**Maximum gap near the Fermi level, outward shift of the neighbours, defect formation energy and maximum shift of a host atom of oxygen vacancies from calculation**

Calculated maximum gap near the Fermi level, outward shift of the neighbours, defect formation energy and maximum shift of a host atom of 18 oxygen vacancies are collected in the table. All values were obtained with r2SCAN in VASP.

| crystal | crystal structure | defect | max. gap near the Fermi level (eV) | mean outward shift of neighbours (Å) | defect formation energy (eV) | max. shift of a host atom (Å) |
|---|---|---|---|---|---|---|
| CsP2H5O8 | P-1 | O vacancy (site 8 of 8), cell of 31 atoms | 6.661 | −0.7 | 3.216 | 0.7 |
| Ba2ZnWO6 | Fm-3m | O vacancy, cell of 29 atoms | 1.359 | −0.3 | 5.846 | 0.7 |
| MgZn4O5 | Cm | O vacancy (site 1 of 5), cell of 29 atoms | 2.470 | −0.2 | 4.171 | 0.2 |
| Hf2SiGeO8 | I-4 | O vacancy (next to 1 Si), cell of 23 atoms | 2.852 | −0.2 | 6.419 | 0.2 |
| Si3SnO8 | Immm | O vacancy (site 2 of 3), cell of 35 atoms | 3.590 | −0.2 | 4.190 | 0.8 |
| LiGaSiO4 | C2/m | O vacancy (4-fold site), cell of 27 atoms | 3.216 | −0.2 | 5.667 | 0.3 |
| Ta3NbO10 | P1 | O vacancy (site 1 of 10), cell of 27 atoms | 2.120 | −0.1 | 6.579 | 0.2 |
| GaInCu2O4 | P-3m1 | O vacancy (next to 1 Cu and 3 Ga), cell of 31 atoms | 1.045 | −0.1 | 4.858 | 0.4 |
| Mg5ZnO6 | P-6m2 | O vacancy (site 4 of 4), cell of 35 atoms | 2.775 | −0.1 | 5.079 | 0.2 |
| SiGe3O8 | Immm | O vacancy (site 1 of 3), cell of 35 atoms | 2.417 | −0.1 | 5.162 | 0.2 |
| HfTiO4 | Pmc2_1 | O vacancy (next to 2 Ti), cell of 23 atoms | 2.779 | 0.0 | 6.156 | 0.2 |
| MgZnO2 | P4/mmm | O vacancy (next to 4 Mg and 2 Zn), cell of 31 atoms | 2.071 | 0.0 | 6.217 | 0.2 |
| Zr3TiO8 | I-42m | O vacancy (3-fold site), cell of 23 atoms | 2.549 | 0.0 | 6.164 | 0.2 |
| Y2TeO2 | I4/mmm | O vacancy, cell of 24 atoms | 0.812 | 0.0 | 6.859 | 0.0 |
| K2ZrO3 | Pnma | O vacancy (next to 2 Zr), cell of 23 atoms | 2.715 | 0.1 | 6.607 | 0.1 |
| HfTi3O8 | Cm | O vacancy (site 3 of 8), cell of 35 atoms | 2.624 | 0.1 | 5.498 | 0.1 |
| Si2GeSnO8 | Immm | O vacancy (next to 2 Si), cell of 35 atoms | 2.903 | 0.2 | 4.267 | 0.8 |
| BiSbO4 | Cmmm | O vacancy (2-fold site), cell of 23 atoms | 1.869 | 0.2 | 2.778 | 0.5 |

The defect formation energy mostly decreases as the maximum shift of a host atom increases. The trend does not hold for the O vacancy in Ba2ZnWO6 and the O vacancy in MgZn4O5. Although the maximum shift of a host atom of the O vacancy in Ba2ZnWO6 is larger (0.7 Å compared with 0.2 Å), its defect formation energy is higher, at 5.846 eV against 4.171 eV. The O vacancy in Hf2SiGeO8 and the O vacancy in HfTi3O8 likewise do not follow the tendency. The maximum shift of a host atom is larger for the O vacancy in Hf2SiGeO8 (0.2 Å) than for the O vacancy in HfTi3O8 (0.1 Å), whereas the defect formation energy is higher for the O vacancy in Hf2SiGeO8 (6.419 eV) than for the O vacancy in HfTi3O8 (5.498 eV). Of the crystals in the table, the O vacancy in Y2TeO2 has the highest defect formation energy (6.859 eV) and the O vacancy in BiSbO4 the lowest defect formation energy (2.778 eV).

The defects carry no charge, and their energies assume exchange of atoms with the pure elements.